The surface energy and mean nearest-neighbour distance of films that contain titanium from calculation

Here we turn to 15 films that contain titanium. Their surface energy and mean nearest-neighbour distance, as listed in the table, come from calculations with PET-OMAD-S performed in UPET.

```
crystal,crystal structure,film,surface energy (J/m²),mean nearest-neighbour distance (Å)
Ti6C5N(010),C2/m,9.0 Å,4.013,2.05
TiTa2NbC4(11-20),R3m,7.9 Å,3.590,2.11
ZrTiW2C4(010),C2/m,4.7 Å,3.276,2.10
Ti5NbN6(100),C2/m,9.0 Å,2.801,2.05
TiRuSi(001),Pnma,7.2 Å,2.398,2.40
ZrTiN(010),Cmmm,15.4 Å,2.347,2.12
TiTa3(110),Fm-3m,4.7 Å,2.323,2.65
Ti2Mo2CN(100),I-4m2,4.2 Å,2.061,2.04
TiNbAl6(010),C2/m,9.6 Å,1.963,2.68
TiAl(110),P4/mmm,17.9 Å,1.792,2.78
TiPt3(111),Cu3Au type,9.0 Å,1.786,2.62
Ti2AlGa(110),Pmmm,9.3 Å,1.748,2.73
HfTiCN(110),P4/mmm,4.4 Å,1.674,2.08
TiWO4(100),I-4m2,5.9 Å,1.536,1.83
TiAlBi2O6(11-20),R-3,5.5 Å,0.496,1.89
```

The highest surface energy in the table, 4.013 J/m², belongs to Ti6C5N(010), whereas TiAlBi2O6(11-20) has the lowest, 0.496 J/m². Ordering the crystals by surface energy does not bring any clear order into their values of mean nearest-neighbour distance. Splitting the table, one finds a mean surface energy of 1.500 J/m² among the 4 crystals that contain aluminium and of 2.528 J/m² among the others.